Table of effective electron mass, formation energy, minimum direct gap and volume per atom for crystals of space group P3m1

For 13 crystals of space group P3m1, the effective electron mass, formation energy, minimum direct gap and volume per atom were calculated with r2SCAN+rVV10, using VASP, and the results are collected in the table.

| crystal | electron mass (mₑ) | formation energy (eV/atom) | minimum direct gap (eV) | volume per atom (Å³) |
|---|---|---|---|---|
| SnPBr | 0.4 | -0.2916 | 1.3 | 26.89 |
| PtSnS4 | 0.5 | -0.5450 | 1.8 | 21.16 |
| AlGa2BN4 | 0.3 | -0.6652 | 3.1 | 9.10 |
| ScGeBi3Se7 | 0.2 | -0.6865 | 0.9 | 26.93 |
| Ga2TeSe | 0.1 | -0.5096 | 0.8 | 27.37 |
| YScAlN3 | 0.3 | -1.8038 | 1.9 | 11.36 |
| ScAl4GaN6 | 1.0 | -1.5491 | 3.4 | 11.17 |
| MgPbTeSe | 0.4 | -0.7240 | 1.9 | 36.24 |
| GeBi2Sb2S7 | 0.2 | -0.3536 | 0.7 | 24.25 |
| ScGa2BN4 | 0.6 | -0.7529 | 2.6 | 9.93 |
| PtSn3SeS7 | 0.5 | -0.5297 | 1.5 | 22.46 |
| YGa2BN4 | 0.5 | -0.5803 | 2.0 | 10.76 |
| Al2GaP2N | 0.2 | -0.6005 | 0.5 | 16.81 |

Crystals with a larger effective electron mass tend to have a larger minimum direct gap as well. PtSnS4 and AlGa2BN4 go against this tendency: PtSnS4 has the larger effective electron mass (0.5 mₑ against 0.3 mₑ), yet its minimum direct gap is smaller, 1.8 eV against 3.1 eV. A further exception is PtSn3SeS7: its effective electron mass of 0.5 mₑ is larger than that of YScAlN3 (0.3 mₑ), yet its minimum direct gap of 1.5 eV is smaller than that of YScAlN3, which is 1.9 eV. For the 3 crystals that contain boron, the minimum direct gap averages 2.6 eV. The others average 1.5 eV. The largest minimum direct gap in this set belongs to ScAl4GaN6 (3.4 eV) and the smallest to Al2GaP2N (0.5 eV).